Below, 17 crystals that contain sulfur are listed together with their mean nearest-neighbour distance and band gap. All values were computed in GPAW 26.7.0 with LDA. Calculations such as these cannot establish that every crystal listed can be made. Some of them exist only on paper.

```
crystal,structure,mean nearest-neighbour distance (Å),band gap (eV)
Ge4Se3S,P4/mmm,2.695,0.0
AlCuSeS,R3m,2.250,0.2
LiFeS2,P-3m1,2.315,0.0
AlS,rock salt,2.545,0.0
VCoS4,Cmmm,2.203,0.0
Mo2SeS3,P-3m1,2.399,0.5
NiAsS,P2_13,2.293,0.0
Cd3TeS2,P3m1,2.531,0.0
NbWTeS3,P3m1,2.467,0.0
Ba2TiNbS6,P-3m1,2.599,0.0
ScInS3,P6_3/mmc,2.497,0.8
Ge5Te4S,Cm,2.703,0.4
NbS2,P6_3/mmc,2.442,0.0
InGeBiS4,I-4m2,2.641,0.0
GeS2,P4_2/nmc,2.234,1.0
Ga2Ge2S5,P-3m1,2.479,0.0
NaTiS2,R-3m,2.514,0.0
```

Within this set, the band gap gives no useful indication of the mean nearest-neighbour distance. With 2.703 Å, Ge5Te4S has the largest mean nearest-neighbour distance of all entries, whereas the mean nearest-neighbour distance of VCoS4, 2.203 Å, is the smallest.